This memo covers 11 zinc-doped crystals that contain platinum. Their change in volume per atom and substitution energy were calculated with UPET 0.3.1 using PET-OMAD-S, and the results are tabulated below.

```
crystal     crystal structure                      defect  change in volume (%)  substitution energy (eV)
Mg2Pt            antifluorite  Zn-doped, cell of 24 atoms                 -1.11                     0.360
MgHgPtSi               P6_3mc  Zn-doped, cell of 32 atoms                 -1.25                    -0.390
Al2Pt            antifluorite  Zn-doped, cell of 24 atoms                 -0.02                     0.847
In2Pt            antifluorite  Zn-doped, cell of 24 atoms                 -1.21                     0.460
CaPt2             cubic Laves  Zn-doped, cell of 24 atoms                 -0.19                     0.189
AlPt                    P2_13  Zn-doped, cell of 32 atoms                 -0.09                     1.014
NiPtIr2Si4                 Pm  Zn-doped, cell of 32 atoms                 -0.28                     1.827
GaInPt           half-Heusler  Zn-doped, cell of 24 atoms                 -1.62                     0.199
AlPtMo6                  Pm-3  Zn-doped, cell of 32 atoms                 -0.16                     1.120
ZrPtSi2                Pmn2_1  Zn-doped, cell of 32 atoms                 -0.02                     1.927
AlCuPt2                P4/mmm  Zn-doped, cell of 32 atoms                 -0.05                     1.159
```

At the top of the range for substitution energy is Zn-doped ZrPtSi2, with 1.927 eV. At the bottom is Zn-doped MgHgPtSi, with -0.390 eV. Crystals whose substitution energy is higher mostly show a larger change in volume per atom as well. Zn-doped NiPtIr2Si4 and Zn-doped Al2Pt are an exception: the substitution energy of Zn-doped NiPtIr2Si4 is higher (1.827 eV against 0.847 eV), but its change in volume per atom of -0.28 % is smaller than that of Zn-doped Al2Pt (-0.02 %). Energies are for neutral defects, referenced to the pure elements as the source and sink of atoms.